## Calculated net spin moment per atom and work function for films that contain oxygen

For 7 films that contain oxygen, the net spin moment per atom and work function given below were calculated with PBEsol using Quantum ESPRESSO.

```
crystal         crystal structure                    film  net moment per atom (μB)  work function (eV)
FeCoO2(110)                P4/mmm                   6.3 Å                     1.737                 3.9
VInO3(001)                   Pnma                   7.8 Å                     0.267                 4.0
Ir2Ru3O10(001)                  –  8 Å, Ir at the surface                     0.049                 4.8
MnAsO3(11-20)                 R3m                   8.2 Å                     0.800                 5.2
NbMnO4(100)                 I-4m2                   7.8 Å                     0.667                 5.4
MnO2(001)                  rutile                   7.1 Å                     0.852                 5.6
VO2(100)                   rutile                   6.8 Å                     0.333                 5.7
```

Of all entries, VO2(100) has the largest work function (5.7 eV) and FeCoO2(110) has the smallest (3.9 eV). The work function does not follow the net spin moment per atom in any clear way here. A mean work function of 5.4 eV holds for the 3 crystals that contain manganese, against 4.6 eV for the rest.